None of the values below were measured. The minimum optical phonon frequency and formation energy of these 8 crystals of four elements were calculated with r2SCAN in the unnamed code.

```
crystal      structure  min. optical phonon at Γ (cm⁻¹)  formation energy (eV/atom)
KNaTa2S6        P4/mmm                              -74                      -1.117
LaZnSbSe        P4/nmm                               41                      -1.111
AlGaSbAs          P3m1                               42                      -0.366
TiTaRuW          F-43m                              159                      -0.118
Ca2HfTiO6       P4/mmm                             -189                      -3.407
NaCa2Nb3O10     P4/mmm                             -137                      -2.943
InAgAuPd          P3m1                               95                      -0.158
ZnCu2PbSe4         I-4                               58                      -0.414
```

As a rule, minimum optical phonon frequency and formation energy rise together in this table. Not every pair fits. With a minimum optical phonon frequency of 58 cm⁻¹, ZnCu2PbSe4 is ahead of AlGaSbAs at 42 cm⁻¹, but its formation energy of -0.414 eV/atom is lower than the -0.366 eV/atom of AlGaSbAs.

Where a frequency in this table carries a minus sign, it stands for an imaginary frequency. That is the signal that this arrangement of atoms is not a stable one.